Calculations with SevenNet-0 in SevenNet were carried out for 19 crystals of space group Pmm2, and the resulting transverse speed of sound and minimum optical phonon frequency are tabulated below. The mean atomic mass is not a calculated result but follows from the formula.

```
crystal      mean atomic mass (u)  transverse speed of sound (km/s)  min. optical phonon at Γ (cm⁻¹)
TiMoN2                      42.96                             4.099                            127.9
NbVN2                       42.97                             3.890                            116.5
KLaTi2O6                    36.97                             3.712                             70.3
CrMoN2                      43.99                             3.502                            127.4
TaNbCN                      74.97                             3.387                             83.1
BaZr2SnO6                   53.45                             3.112                             58.0
BaHf2SnO6                   70.90                             2.887                             47.6
Al5InAs6                    58.27                             2.726                             51.7
CaTi2PbO6                   43.90                             2.627                             76.3
NiIrSi2                     76.77                             2.391                            109.9
WMoSiN                      80.47                             2.259                             86.1
Fe3Co4Pd4Pt                 85.34                             2.146                             54.7
Fe2Ni2AuPt3                126.41                             1.845                             44.0
MnFe2Ni2Pt3                108.66                             1.777                             41.9
NiCu5Sn2                    76.73                             1.589                             68.1
K2In2TeSO2                  62.44                             1.238                             12.0
In2CuAg4Au                 115.20                             1.063                             46.0
LuZrHf2                    155.79                             0.978                             38.9
NiAu2Pd3Sn2                126.16                             0.812                             20.1
```

The minimum optical phonon frequency ranges from 12.0 cm⁻¹ for K2In2TeSO2 to 127.9 cm⁻¹ for TiMoN2. The minimum optical phonon frequency mostly increases along with the transverse speed of sound.

This does not hold for BaZr2SnO6 and WMoSiN. The transverse speed of sound of BaZr2SnO6 is higher, 3.112 km/s against 2.259 km/s, while its minimum optical phonon frequency is lower, 58.0 cm⁻¹ against 86.1 cm⁻¹. For the 5 crystals that contain nitrogen, the minimum optical phonon frequency averages 108.2 cm⁻¹. The remaining crystals average 52.8 cm⁻¹.